### The shear modulus and basal-plane product of resistivity and mean free path of some crystals with the hcp structure

The table gives calculated values for 7 crystals with the hcp structure. It shows the shear modulus and basal-plane product of resistivity and mean free path. We used PBEsol in GPAW for all of them.

| crystal | shear modulus (GPa) | basal-plane product of resistivity and mean free path (×10⁻¹⁶ Ω m²) |
|---|---|---|
| Ag | 35 | 7.9 |
| Pb | 11 | 8.8 |
| Ir | 160 | 4.9 |
| K | 1 | 21.4 |
| Tl | 6 | 12.0 |
| Mg | 20 | 9.8 |
| Cd | 22 | 12.5 |

Crystals with a larger basal-plane product of resistivity and mean free path mostly have a lower shear modulus. This is a trend, not a strict rule. Compare Cd with Pb. The basal-plane product of resistivity and mean free path is larger for Cd (12.5 ×10⁻¹⁶ Ω m²) than for Pb (8.8 ×10⁻¹⁶ Ω m²). But the shear modulus of Cd (22 GPa) is higher than that of Pb (11 GPa).